For 8 sheets that contain selenium, the electron affinity, minimum direct gap and ionisation energy were calculated with optB88-vdW, using VASP 6.6.1. The values are collected below. These values rest on structures relaxed earlier with PBE+D3(BJ).

| crystal | form | electron affinity (eV) | minimum direct gap (eV) | ionisation energy (eV) |
|---|---|---|---|---|
| InBiSe3 | 2 layers | 5.40 | 0.5 | 5.9 |
| ZrHfSe4 | 2 layers | 5.37 | 0.3 | 5.7 |
| WMoSe4 | 3 layers | 4.21 | 1.2 | 5.2 |
| ZrHf2Se6 | 4 layers | 5.40 | 1.2 | 5.7 |
| Ta2GaBiSe8 | 2 layers | 5.07 | 0.8 | 5.7 |
| InSe | 3 layers | 4.98 | 0.8 | 5.7 |
| WSe2 | 5 layers | 4.11 | 1.6 | 5.1 |
| PtSe2 | single layer | 4.61 | 1.5 | 5.9 |

The minimum direct gap is largest for WSe2 (1.6 eV) and smallest for ZrHfSe4 (0.3 eV). In most cases a crystal whose electron affinity is larger than another's has a minimum direct gap that is smaller. One case against the tendency: ZrHf2Se6 has an electron affinity of 5.40 eV and Ta2GaBiSe8 one of 5.07 eV, but the minimum direct gap of ZrHf2Se6 (1.2 eV) is larger than that of Ta2GaBiSe8 (0.8 eV). The electron affinity is almost equal for ZrHfSe4 (5.37 eV) and ZrHf2Se6 (5.40 eV), but the minimum direct gap is 0.3 eV for the first and 1.2 eV for the second.